Quantum ESPRESSO was used to calculate the band gap, volume per atom, density and formation energy of 16 crystals of space group P-4m2 with PBE+D3(BJ), and the results were entered in the table.

| crystal | band gap (eV) | volume per atom (Å³) | density (g/cm³) | formation energy (eV/atom) |
|---|---|---|---|---|
| CdCl2 | 2.94 | 28.699 | 3.536 | -1.1354 |
| MgHgCl4 | 2.36 | 27.075 | 3.748 | -1.2656 |
| Bi2SCl2O | 1.24 | 21.610 | 6.876 | -0.8870 |
| Bi2SI2O | 1.22 | 26.616 | 7.485 | -0.7391 |
| Bi2SBr2O | 1.15 | 23.292 | 7.436 | -0.8324 |
| ZnCdTe2 | 0.89 | 31.310 | 5.741 | -0.3417 |
| HgIBr | 0.86 | 36.499 | 6.178 | -0.6045 |
| CuAgBr2 | 0.71 | 23.394 | 5.878 | -0.2871 |
| HgIF | 0.56 | 26.725 | 7.176 | -0.9595 |
| Cd2TeSe | 0.49 | 31.223 | 5.736 | -0.4285 |
| NaLiHgTe2 | 0.39 | 30.007 | 5.376 | -0.4887 |
| Al2PN | 0.00 | 14.672 | 2.800 | -0.7506 |
| KNaHgTe2 | 0.00 | 36.541 | 4.707 | -0.4058 |
| InCuTe2 | 0.00 | 26.663 | 6.750 | -0.0515 |
| HgCdTe2 | 0.00 | 35.081 | 6.724 | -0.1958 |
| NaAgHgTe2 | 0.00 | 29.852 | 6.527 | -0.2241 |

The crystals with the larger band gap generally had the lower formation energy. An exception was ZnCdTe2: its band gap of 0.89 eV was larger than the 0.00 eV of Al2PN, yet its formation energy, -0.3417 eV/atom, was higher than that of Al2PN, -0.7506 eV/atom. Bi2SI2O and HgIF likewise did not follow the tendency: with 1.22 eV against 0.56 eV, Bi2SI2O had the larger band gap, while its formation energy was higher, at -0.7391 eV/atom against -0.9595 eV/atom for HgIF. The band gap changed direction along Bi2SCl2O 1.24 eV, Bi2SBr2O 1.15 eV, Bi2SI2O 1.22 eV, in which only one element changed, moving down its group.